The following table summarises calculated mean nearest-neighbour distance, transverse speed of sound and bulk modulus for 14 crystals of space group P-4m2, obtained with PET-MAD-S 1.6+D3(BJ) in UPET 0.3.1.

<table>
<tr><th>crystal</th><th>mean nearest-neighbour distance (Å)</th><th>transverse speed of sound (km/s)</th><th>bulk modulus (GPa)</th></tr>
<tr><td>Al2AsP</td><td>2.3920</td><td>3.747</td><td>74.88</td></tr>
<tr><td>Li2Zn2AsP</td><td>2.4786</td><td>3.496</td><td>64.82</td></tr>
<tr><td>GePbC2</td><td>2.0786</td><td>3.172</td><td>130.65</td></tr>
<tr><td>Ti2PdPtSiGe</td><td>2.5264</td><td>2.802</td><td>158.83</td></tr>
<tr><td>Ti2Pt2SiGe</td><td>2.5391</td><td>2.693</td><td>172.49</td></tr>
<tr><td>GaIn5P6</td><td>2.5013</td><td>2.656</td><td>68.78</td></tr>
<tr><td>Mg2SeS</td><td>2.4803</td><td>2.616</td><td>53.44</td></tr>
<tr><td>Zn2SeS</td><td>2.3626</td><td>2.578</td><td>70.21</td></tr>
<tr><td>GaIn2As2P</td><td>2.5099</td><td>2.475</td><td>63.40</td></tr>
<tr><td>GaInAs2</td><td>2.5058</td><td>2.413</td><td>60.42</td></tr>
<tr><td>GaIn5Sb6</td><td>2.7786</td><td>1.998</td><td>45.32</td></tr>
<tr><td>ZnHgS2</td><td>2.3899</td><td>1.786</td><td>67.28</td></tr>
<tr><td>MgHgS2</td><td>2.4697</td><td>1.784</td><td>58.88</td></tr>
<tr><td>Hg2SeS</td><td>2.5913</td><td>1.261</td><td>52.65</td></tr>
</table>

The bulk modulus and the transverse speed of sound broadly rise together. Where the bulk modulus is higher, the transverse speed of sound is usually higher too. A counterexample is provided by ZnHgS2, whose bulk modulus of 67.28 GPa is higher than the 53.44 GPa of Mg2SeS, while its transverse speed of sound of 1.786 km/s is lower than that of Mg2SeS, which is 2.616 km/s.

Comparing Mg2SeS with Hg2SeS is instructive here: their bulk modulus differs only slightly, 53.44 GPa against 52.65 GPa, while their transverse speed of sound is clearly different, 2.616 km/s against 1.261 km/s. Of the crystals listed, Al2AsP has the highest transverse speed of sound (3.747 km/s), while the lowest transverse speed of sound belongs to Hg2SeS (1.261 km/s).

These calculations do not settle whether every crystal listed can be made, and some of them have so far existed only on paper.